## Calculated density, lattice parameter c and band gap of crystals of space group I4/mcm that contain selenium

This table gives the density, lattice parameter c and band gap of 8 crystals of space group I4/mcm that contain selenium, as obtained from r2SCAN calculations carried out in GPAW. The column with the mean atomic mass contains no calculated values. These follow from the formula of each crystal.

```
crystal  density (g/cm³)   c (Å)  band gap (eV)  mean atomic mass (u)
GaSe               5.236  6.2617          0.261                 74.35
InSe               5.734  6.8064          0.179                 96.90
ScTlSe2            5.875  6.9686          1.589                101.82
YTlSe2             6.258  7.4565          1.608                112.81
InAgSe2            6.645  6.6988          0.224                 95.16
GaHgSe2            7.198  6.1113          0.000                107.06
CdPbSe2            7.833  7.0840          0.274                119.39
InAuSe2            8.302  6.6245          0.000                117.43
```

In most cases, a larger lattice parameter c goes together with a larger band gap. The trend does not hold for InSe and GaSe. Although InSe has the larger lattice parameter c of the two (6.8064 Å against 6.2617 Å), its band gap is smaller than that of GaSe (0.179 eV against 0.261 eV). At the two ends of the range in lattice parameter c are YTlSe2, with 7.4565 Å, and GaHgSe2, with 6.1113 Å.